For 12 crystals of space group I-42m, the linear thermal expansion coefficient at 300 K, minimum optical phonon frequency and elastic constant C44 were calculated with PET-OMAD-S in UPET 0.3.1 and are given in the table.

| crystal | linear thermal expansion at 300 K (×10⁻⁶/K) | min. optical phonon at Γ (cm⁻¹) | C44 (GPa) |
|---|---|---|---|
| Cu2HgSiS4 | 7.03 | 43 | 36.55 |
| Al3GaSb4 | 3.43 | 63 | 37.10 |
| GaAl3N4 | 3.23 | 250 | 157.35 |
| Ga3InP4 | 4.76 | 77 | 50.30 |
| Cu2HgSiTe4 | 7.09 | 31 | 27.37 |
| ZnAg2SnS4 | 4.96 | 51 | 27.84 |
| ZnCu2GeSe4 | 7.37 | 63 | 37.99 |
| Al3InP4 | 2.80 | 95 | 49.58 |
| ZnCu2GeS4 | 7.59 | 80 | 46.99 |
| InB3P4 | 3.01 | 157 | 103.17 |
| ZnCu2GeTe4 | 8.78 | 51 | 30.75 |
| K2HgSnTe4 | 26.61 | 27 | 4.61 |

Linear thermal expansion coefficient at 300 K and minimum optical phonon frequency tend to move in opposite directions in this table. The tendency fails for ZnCu2GeS4 and ZnAg2SnS4. Although ZnCu2GeS4 has the larger linear thermal expansion coefficient at 300 K (7.59 ×10⁻⁶/K against 4.96 ×10⁻⁶/K), its minimum optical phonon frequency is higher (80 cm⁻¹ against 51 cm⁻¹). The mean linear thermal expansion coefficient at 300 K is 14.16 ×10⁻⁶/K among the 3 crystals that contain tellurium and 4.91 ×10⁻⁶/K among the rest.